Calculations with r2SCAN in VASP 6.6.1 gave the band gap and volume per atom of 12 crystals that contain oxygen. The table shows the results. The mean atomic mass comes from the chemical formula, not from the calculations.

\begin{tabular}{lrrrr}
\hline
crystal & structure & band gap (eV) & mean atomic mass (u) & volume per atom (Å³) \\
\hline
Mg3WO6 & R-3 & 3.71 & 35.3 & 10.875 \\
BaLiTiNbO6 & F-43m & 2.09 & 38.1 & 12.456 \\
LuScAlInO6 & R3 & 4.23 & 45.8 & 11.533 \\
Sr2ZrSnO6 & P4/mcc & 4.11 & 48.1 & 13.650 \\
HfVO4 & Pc & 0.42 & 48.9 & 10.523 \\
TaGaO4 & P2/c & 4.03 & 52.4 & 10.665 \\
YAgO2 & R-3m & 2.86 & 57.2 & 16.485 \\
Ba2LaNbO6 & C2/m & 3.60 & 60.2 & 16.160 \\
InWO4 & Cmmm & 0.00 & 60.4 & 12.121 \\
LiHf2BiO6 & Fm-3m & 1.41 & 66.9 & 13.432 \\
CdPt3O6 & Cmmm & 0.37 & 79.4 & 11.837 \\
LaLuCO & R3m & 0.39 & 85.5 & 16.530 \\
\hline
\end{tabular}

- There is an inverse trend between the mean atomic mass and the band gap. Crystals with a higher mean atomic mass mostly show a smaller band gap.
- An exception is TaGaO4. Its mean atomic mass of 52.4 u is higher than the 38.1 u of BaLiTiNbO6. Its band gap of 4.03 eV is larger than the 2.09 eV of BaLiTiNbO6.
- The band gap is largest for LuScAlInO6, at 4.23 eV. It is smallest for InWO4, at 0.00 eV.
- The mean atomic mass of Sr2ZrSnO6 (48.1 u) is close to that of HfVO4 (48.9 u). The band gap is not. It is 4.11 eV for Sr2ZrSnO6 and 0.42 eV for HfVO4.